For 10 films with (101) faces, the density of states near the Fermi level, work function, surface energy and mean nearest-neighbour distance given here were calculated with r2SCAN, using the unnamed code.

| crystal | crystal structure | film | DOS within 0.2 eV of the Fermi level (states/eV per atom) | work function (eV) | surface energy (J/m²) | mean nearest-neighbour distance (Å) |
|---|---|---|---|---|---|---|
| WGe2(101) | I4/mmm | 6.1 Å | 0.6 | 4.911 | 1.7 | 2.64 |
| Nb8Ru(101) | I4/mmm | 6.1 Å | 1.1 | 3.613 | 2.7 | 2.62 |
| CuO(101) | P4_2/mmc | 7.7 Å | 0.7 | 5.393 | 0.8 | 1.85 |
| Zr4AgAu(101) | P4/mmm | 12.5 Å | 0.8 | 3.245 | 1.9 | 2.97 |
| Ti2N(101) | rutile | 5.1 Å | 1.0 | 2.957 | 2.6 | 2.01 |
| TaMoN(101) | P4/nmm | 5.7 Å | 0.7 | 4.550 | 3.5 | 2.10 |
| Th2Al(101) | I4/mcm | 11.2 Å | 1.2 | 3.134 | 1.3 | 3.06 |
| WMo8(101) | I4/mmm | 8.9 Å | 0.8 | 3.833 | 3.5 | 2.61 |
| Zr2Fe(101) | I4/mcm | 4.2 Å | 1.2 | 3.638 | 1.8 | 2.43 |
| Th2Cu(101) | I4/mcm | 4.4 Å | 1.1 | 3.105 | 1.3 | 2.79 |

As a rule, though with some exceptions, the crystals with the larger work functions have the lower densities of states near the Fermi level. Zr2Fe(101) goes against this trend. Its work function is larger than that of Ti2N(101), 3.638 eV against 2.957 eV. Yet its density of states near the Fermi level is higher, 1.2 states/eV per atom against 1.0 states/eV per atom.